Computed mean nearest-neighbour distance, elastic constant C12, estimated Vickers hardness and elastic constant C44 of selected crystals of space group I-4m2

The table below lists the mean nearest-neighbour distance, elastic constant C12, estimated Vickers hardness and elastic constant C44 of 6 crystals of space group I-4m2, all calculated with SevenNet-l3i5 in SevenNet.

```
crystal  mean nearest-neighbour distance (Å)  C12 (GPa)  estimated Vickers hardness (GPa)  C44 (GPa)
In3As2P                                2.638       25.9                                 4       29.6
Al3As2P                                2.430       35.3                                 5       45.9
AlGa2P3                                2.377       33.1                                 6       53.0
Si9C                                   2.256       53.1                                 7       61.1
Al3P2N                                 2.156       52.9                                 7       64.6
AlGa2N3                                1.936       50.0                                15      143.6
```

Sorting the crystals by elastic constant C44 gives exactly the reverse of the order by mean nearest-neighbour distance, with no exceptions. In3As2P comes out with the largest mean nearest-neighbour distance in the table, 2.638 Å, whilst AlGa2N3 has the smallest mean nearest-neighbour distance, 1.936 Å.